This table collects calculated density of states near the Fermi level and work function for 12 films with (100) faces that contain arsenic, obtained with r2SCAN as implemented in GPAW. Geometries come from an earlier relaxation with PBEsol.

| crystal | crystal structure | film | DOS within 0.2 eV of the Fermi level (states/eV per atom) | work function (eV) |
|---|---|---|---|---|
| In2WMoAs2(100) | C2/m | 9.3 Å | 0.70 | 4.24 |
| MoAs2(100) | C2/m | 7.9 Å | 0.61 | 4.59 |
| Nb2AsP(100) | Imm2 | 10.1 Å | 0.52 | 4.67 |
| Hf2Ge2SbAs(100) | – | 8 Å, As at the surface | 0.48 | 4.25 |
| ZrCuSiAs(100) | P4/nmm | 7.3 Å | 0.48 | 4.60 |
| NbWSi2As2(100) | – | 8 Å, As at the surface | 0.46 | 4.81 |
| Nb3Si3SnAs2(100) | – | 10 Å, Sn at the surface | 0.46 | 4.45 |
| LiZrSiAs(100) | P4/nmm | 7.3 Å | 0.36 | 3.96 |
| Ta2AsP(100) | Imm2 | 10.1 Å | 0.36 | 4.78 |
| NbSiAs(100) | – | 10 Å, As at the surface | 0.35 | 4.49 |
| Li4NiPdAs4(100) | C2/m | 12.6 Å | 0.19 | 3.37 |
| BiAs(100) | – | 11 Å, As at the surface | 0.10 | 4.37 |

Of all entries, NbWSi2As2(100) has the largest work function (4.81 eV) and Li4NiPdAs4(100) the smallest (3.37 eV). In this set of crystals, the density of states near the Fermi level does not follow the work function in any clear way.